**Results for crystals of space group Amm2: band gap, volume per atom and density**

The table lists the band gap, volume per atom and density of 8 crystals of space group Amm2. All values come from calculations with PBE+D3(BJ) in SIESTA 5.4.2.

| crystal | band gap (eV) | volume per atom (Å³) | density (g/cm³) |
|---|---|---|---|
| Hg8Te6SeS | 0.0 | 32.15 | 8.01 |
| MgZnCd2O4 | 0.7 | 14.92 | 5.26 |
| AlGa3Sb4 | 0.2 | 29.36 | 5.11 |
| Al2Ga2In4Sb3As5 | 0.0 | 28.27 | 5.11 |
| MgZnCd2Se4 | 1.2 | 26.96 | 4.85 |
| MgZn3O4 | 1.5 | 12.62 | 4.68 |
| MgZnCd2S2O2 | 1.3 | 19.22 | 4.44 |
| Mg7PbTe2Se6 | 2.0 | 29.65 | 3.87 |

- Averaged over the 5 crystals that contain magnesium, the band gap is 1.3 eV. The remaining crystals average 0.1 eV.
- The table shows a tendency for the density to be lower when the band gap is larger.
- MgZnCd2O4 runs against this trend. Its band gap is larger than that of Al2Ga2In4Sb3As5 (0.7 eV against 0.0 eV), yet its density is higher (5.26 g/cm³ against 5.11 g/cm³).